We report the band gap and mean nearest-neighbour distance of 9 sheets that contain gallium. The values were obtained from AM05 calculations in SIESTA 5.4.2.

| crystal | band gap (eV) | mean nearest-neighbour distance (Å) |
|---|---|---|
| Ga2SeS | 2.341 | 2.4157 |
| GaIn5Se6 | 1.586 | 2.6171 |
| GaIn5Te4Se2 | 1.516 | 2.7030 |
| GaIn5Te6 | 1.497 | 2.7664 |
| GaIn5Te2Se4 | 1.405 | 2.6630 |
| GaIn5Te5Se | 1.242 | 2.7435 |
| Ga2BiSbTe6 | 0.743 | 2.7772 |
| Ga3SbTe6 | 0.248 | 2.6788 |
| GaBi2SbTe6 | 0.160 | 2.9512 |

The mean nearest-neighbour distance mostly decreases as the band gap increases, so a larger band gap usually means a smaller mean nearest-neighbour distance. The tendency does not hold for GaIn5Te6 and Ga3SbTe6. Although GaIn5Te6 has a larger band gap, 1.497 eV compared with 0.248 eV, its mean nearest-neighbour distance of 2.7664 Å is larger than the 2.6788 Å of Ga3SbTe6.